For 9 oxygen interstitials, the maximum shift of a host atom, gap between filled and empty levels and defect formation energy were calculated with PBEsol. The calculations were done in VASP. The table shows the results.

```
crystal     crystal structure                            defect  max. shift of a host atom (Å)  gap between filled and empty levels (eV)  defect formation energy (eV)
In5SbAs4                  R3m  O interstitial, cell of 31 atoms                            0.5                                     0.000                          -1.0
Ga2InAs3                   Pm  O interstitial, cell of 25 atoms                            0.5                                     0.113                          -1.1
CuH                  wurtzite  O interstitial, cell of 49 atoms                            0.8                                     0.687                          -1.1
AlGa2As3                 Imm2  O interstitial, cell of 31 atoms                            0.5                                     0.953                          -1.7
Be4CdSe2S3                R3m  O interstitial, cell of 31 atoms                            0.4                                     1.439                          -1.0
Tl3IBr2                 P-6m2  O interstitial, cell of 25 atoms                            0.9                                     1.717                           0.3
TiO2                   P6_222  O interstitial, cell of 28 atoms                            0.4                                     2.485                           0.9
AlGaO3                     Cm  O interstitial, cell of 31 atoms                            0.4                                     3.198                           1.9
ZrHfO4                 I4_1/a  O interstitial, cell of 25 atoms                            0.7                                     4.013                           1.9
```

When the defect formation energy is higher, the gap between filled and empty levels is usually larger too. Comparing the O interstitial in In5SbAs4 and the O interstitial in AlGa2As3 shows an exception. The defect formation energy is higher for the O interstitial in In5SbAs4 (-1.0 eV) than for the O interstitial in AlGa2As3 (-1.7 eV). The gap between filled and empty levels, however, is smaller for the O interstitial in In5SbAs4 (0.000 eV) than for the O interstitial in AlGa2As3 (0.953 eV). A mean defect formation energy of 1.6 eV is found for the 3 crystals that contain oxygen. The remaining crystals give a mean of -0.9 eV.

We consider only neutral defects. Each energy assumes that atoms are exchanged with the pure elements.